## Results for crystals of three elements: minimum optical phonon frequency and minimum direct gap

The table below lists the minimum optical phonon frequency and minimum direct gap of 15 crystals of three elements, all calculated with PBEsol in SIESTA 5.4.2.

| crystal | structure | min. optical phonon at Γ (cm⁻¹) | minimum direct gap (eV) |
|---|---|---|---|
| ScH2F | P4/mmm | −371.8 | 2.02 |
| KInF4 | I-4m2 | −148.5 | 3.77 |
| InAlN2 | P4/mmm | −45.2 | 2.27 |
| NaAg3I4 | P-43m | 20.6 | 1.93 |
| Mg4TeSe3 | Pm-3m | 51.6 | 1.23 |
| ScCuS2 | I-42d | 55.2 | 1.43 |
| NaCu3S2 | C2/m | 59.3 | 0.45 |
| Rb2TiCl6 | Fm-3m | 65.0 | 2.05 |
| SrAgP | P6_3/mmc | 81.9 | 0.35 |
| LaLuO3 | P3m1 | 102.9 | 4.30 |
| Sc3BiO6 | R3 | 126.2 | 2.87 |
| BeGeP2 | I-42d | 133.8 | 1.20 |
| NbAlO4 | I-4m2 | 168.9 | 1.78 |
| CaZnO2 | P-4m2 | 173.4 | 1.83 |
| Li3NbO4 | I-42m | 239.1 | 5.21 |

Looking at the minimum optical phonon frequency, the largest value belongs to Li3NbO4 (239.1 cm⁻¹) and the smallest to ScH2F (−371.8 cm⁻¹). Knowing the minimum optical phonon frequency of a crystal in this set says little about its minimum direct gap. Of the crystals listed, 5 contain oxygen. Their minimum optical phonon frequency averages 162.1 cm⁻¹, against −9.8 cm⁻¹ for the remaining ones. Where the table shows a negative phonon frequency, that frequency is in fact imaginary, and the structure is not stable in the form computed here.